## Crystals of two elements: bulk modulus, Fermi velocity, density of states near the Fermi level and Debye temperature

The values below are calculated with AM05 in SIESTA and cover the bulk modulus, Fermi velocity, density of states near the Fermi level and Debye temperature of 7 crystals of two elements.

| crystal | structure | bulk modulus (GPa) | mean Fermi velocity (×10⁵ m/s) | DOS within 0.2 eV of the Fermi level (states/eV per atom) | elastic Debye temperature (K) |
|---|---|---|---|---|---|
| HfCu | CsCl type | 153.3 | 2.65 | 1.437 | 227.2 |
| Fe3Au | Cu3Au type | 185.5 | 3.55 | 0.977 | 351.3 |
| VC | rock salt | 325.1 | 4.89 | 0.536 | 987.7 |
| ZrC | rock salt | 236.6 | 5.64 | 0.154 | 714.1 |
| TaGe | rock salt | 165.2 | 5.96 | 0.611 | 299.6 |
| MoC | rock salt | 364.7 | 6.05 | 0.614 | 680.6 |
| SnSb | rock salt | 59.5 | 13.85 | 0.428 | 223.5 |

- A higher bulk modulus largely goes together with a higher Debye temperature, though not for every pair of crystals.
- The tendency does not hold for MoC and VC. With a bulk modulus of 364.7 GPa, MoC exceeds VC (325.1 GPa) in this respect, but its Debye temperature of 680.6 K is lower than that of VC, which is 987.7 K.
- The 3 crystals that contain carbon have a mean bulk modulus of 308.8 GPa, and the others one of 140.9 GPa.
- The highest bulk modulus belongs to MoC, with 364.7 GPa. At the other end, the bulk modulus of SnSb is lowest, with 59.5 GPa.